### Computed formation energy and volume per atom of selected crystals of space group P6_3mc that contain selenium

The formation energy and volume per atom of 13 crystals of space group P6_3mc that contain selenium were computed with VASP 6.6.1, using PBEsol, and are shown in the following table. Mind that the mean atomic mass is not calculated here. It is fixed by the chemical formula.

```
crystal   formation energy (eV/atom)  mean atomic mass (u)  volume per atom (Å³)
Cd3TeSe2                     -0.4807                 103.8                 30.19
Cd2TeSe                      -0.4497                 107.8                 31.17
Zn2SeS                       -0.7260                  60.4                 20.80
MgHgSe2                      -0.6930                  95.7                 27.58
Cd2SeS                       -0.5807                  84.0                 26.48
ZnPbSe2                      -0.4279                 107.6                 29.04
Mg2SeS                       -1.3064                  39.9                 24.29
Zn3SeS2                      -0.7505                  56.5                 20.28
MgZnSe2                      -0.9209                  61.9                 24.26
Hg2SeS                       -0.1778                 128.1                 27.25
ZnHgSe2                      -0.3966                 106.0                 25.59
MgPbSe2                      -0.7160                  97.4                 31.58
Cd4HgSe5                     -0.4829                 104.5                 28.42
```

Of the crystals in the table, MgPbSe2 has the largest volume per atom (31.58 Å³) and Zn3SeS2 the smallest (20.28 Å³). As a rule, the mean atomic mass is higher where the volume per atom is larger, though the rule is not strict. Compare MgPbSe2 with Hg2SeS. The volume per atom of MgPbSe2 is larger (31.58 Å³ against 27.25 Å³), while its mean atomic mass is lower (97.4 u against 128.1 u), contrary to the tendency. If we separate the 5 crystals that contain sulfur from the rest, their mean volume per atom is 23.82 Å³, against 28.48 Å³ for the rest. The volume per atom rises throughout the series Zn2SeS 20.80 Å³, Cd2SeS 26.48 Å³, Hg2SeS 27.25 Å³, in which one element is taken from one row further down the same group each time.